The following values of mean nearest-neighbour distance, Poisson's ratio, bulk modulus and band gap were obtained by calculation for 6 crystals that contain phosphorus. All calculations used LDA as implemented in CP2K. It is known that LDA usually underestimates band gaps relative to measurement.

```
crystal      structure  mean nearest-neighbour distance (Å)  Poisson's ratio  bulk modulus (GPa)  band gap (eV)
BP               P-6m2                                 1.83           0.2299                  73           0.54
AlGaPN             R3m                                 2.02           0.2851                 115           0.00
Al2AsP            P3m1                                 2.38           0.2687                  81           1.67
GaIn2Bi2P        I-4m2                                 2.64           0.3022                  50           0.00
AlGa2As2P         P3m1                                 2.39           0.2493                  79           1.05
AlIn3SbAsP2         Cm                                 2.49           0.2901                  64           0.24
```

The 3 crystals that contain arsenic have a mean band gap of 0.99 eV. The others have a mean of 0.18 eV. A higher Poisson's ratio mostly goes together with a smaller band gap in this table. Al2AsP and BP do not follow the tendency. The Poisson's ratio is 0.2687 for Al2AsP and 0.2299 for BP, so higher for Al2AsP, while the band gap of Al2AsP (1.67 eV) is larger than that of BP (0.54 eV).